# Computed values of elastic constant C12 and basal-plane product of resistivity and mean free path for crystals that contain nickel

The table below lists the elastic constant C12 and basal-plane product of resistivity and mean free path of 7 crystals that contain nickel. All values were calculated with PBEsol using the unnamed plane-wave code.

| crystal | C12 (GPa) | basal-plane product of resistivity and mean free path (×10⁻¹⁶ Ω m²) |
|---|---|---|
| Sr2NiCuAs2 (P-6m2) | 60 | 17.344 |
| Mg2Ni3N (R-3m) | 107 | 15.941 |
| In2Ni (P4/mmm) | 42 | 9.921 |
| Al3Ni2Ru (P4/mmm) | 151 | 8.792 |
| AlNiCu (I4mm) | 175 | 7.180 |
| NiW (P4/mmm) | 132 | 5.382 |
| NiIr3 (P4/mmm) | 177 | 4.532 |

As a rule, though not without exceptions, the crystals with the higher elastic constants C12 are those with the smaller basal-plane products of resistivity and mean free path. Comparison of Sr2NiCuAs2 with In2Ni shows a departure from this pattern. The elastic constant C12 of Sr2NiCuAs2 is higher (60 GPa compared with 42 GPa), whereas its basal-plane product of resistivity and mean free path is larger (17.344 ×10⁻¹⁶ Ω m² compared with 9.921 ×10⁻¹⁶ Ω m²). Of all entries, the elastic constant C12 of NiIr3 is the highest, with 177 GPa. The elastic constant C12 of In2Ni is the lowest, with 42 GPa.